Calculated with r2SCAN in the unnamed code: density and density of states near the Fermi level for 10 crystals that contain antimony.

<table>
<tr><th>crystal</th><th>structure</th><th>density (g/cm³)</th><th>DOS within 0.2 eV of the Fermi level (states/eV per atom)</th></tr>
<tr><td>La2Sb</td><td>I4/mmm</td><td>6.698</td><td>1.2</td></tr>
<tr><td>InAlSb2</td><td>R-3m</td><td>6.181</td><td>0.6</td></tr>
<tr><td>AlSbAsP</td><td>R3m</td><td>3.938</td><td>0.4</td></tr>
<tr><td>InNiPdSb</td><td>Pmn2_1</td><td>9.150</td><td>0.3</td></tr>
<tr><td>Ta3Sb</td><td>Pm-3n</td><td>15.087</td><td>0.3</td></tr>
<tr><td>GaAg6Sb</td><td>Pmm2</td><td>9.549</td><td>0.3</td></tr>
<tr><td>La2InNiSb4</td><td>P-4m2</td><td>7.371</td><td>0.2</td></tr>
<tr><td>GaInSbAs</td><td>P3m1</td><td>5.508</td><td>0.1</td></tr>
<tr><td>In4BiSbP2</td><td>Cm</td><td>5.701</td><td>0.1</td></tr>
<tr><td>AlInSbP</td><td>R3m</td><td>4.477</td><td>0.0</td></tr>
</table>

Density is highest for Ta3Sb (15.087 g/cm³) and lowest for AlSbAsP (3.938 g/cm³). No clear relation between density and density of states near the Fermi level shows in this table.

These calculations do not show whether all of these crystals can be made. Some exist only on paper.